Calculated Fermi velocity and density of states near the Fermi level for crystals that contain cadmium

For this table we calculated the Fermi velocity and density of states near the Fermi level of 15 crystals that contain cadmium, using WC as implemented in FLEUR MaX-R8.1. We started from structures that had been relaxed with PBEsol. The mean atomic mass is not a calculated result. It follows directly from the formula.

\begin{tabular}{lrrr}
\hline
crystal & mean Fermi velocity (×10⁵ m/s) & mean atomic mass (u) & DOS within 0.2 eV of the Fermi level (states/eV per atom) \\
\hline
MnAlCdCu (P4mm) & 4.723 & 64.5 & 0.41 \\
ScCd (CsCl type) & 3.343 & 78.7 & 1.06 \\
TiCd (P4/nmm) & 3.577 & 80.1 & 0.61 \\
CdCu (Amm2) & 12.220 & 88.0 & 0.32 \\
ZnCd (Fd-3m) & 15.323 & 88.9 & 0.36 \\
CdSnAs2 (R-3m) & 7.920 & 95.2 & 0.54 \\
Cd2TeS (R-3m) & 5.347 & 96.1 & 0.25 \\
YCd3 (Fm-3m) & 8.172 & 106.5 & 0.33 \\
MnCdFePb (P4mm) & 2.659 & 107.6 & 0.87 \\
Cd2TeSe (R-3m) & 4.689 & 107.8 & 0.32 \\
CdRh2Sn (Heusler) & 3.791 & 109.2 & 0.61 \\
CdAg2 (I4/mmm) & 13.582 & 109.4 & 0.28 \\
CdFePtPb (P4mm) & 2.676 & 142.6 & 0.98 \\
BaCdPt (P-6m2) & 5.651 & 148.3 & 0.36 \\
CdPb (WC type) & 12.113 & 159.8 & 0.45 \\
\hline
\end{tabular}

If you sort by density of states near the Fermi level, ScCd comes out on top with 1.06 states/eV per atom, while Cd2TeS sits at the bottom with 0.25 states/eV per atom. On the whole, Fermi velocity and density of states near the Fermi level move in opposite directions here: a higher Fermi velocity usually comes with a lower density of states near the Fermi level. One exception is ZnCd. Its Fermi velocity is higher than that of Cd2TeS (15.323 ×10⁵ m/s against 5.347 ×10⁵ m/s), yet its density of states near the Fermi level is higher (0.36 states/eV per atom against 0.25 states/eV per atom). CdPb and Cd2TeSe form another exception. The Fermi velocity of CdPb is 12.113 ×10⁵ m/s and that of Cd2TeSe is 4.689 ×10⁵ m/s, so CdPb has the higher Fermi velocity of the two. Its density of states near the Fermi level, however, is higher: 0.45 states/eV per atom for CdPb against 0.32 states/eV per atom for Cd2TeSe. The mean density of states near the Fermi level is 0.77 states/eV per atom for the 3 crystals that contain lead and 0.45 states/eV per atom for all the others.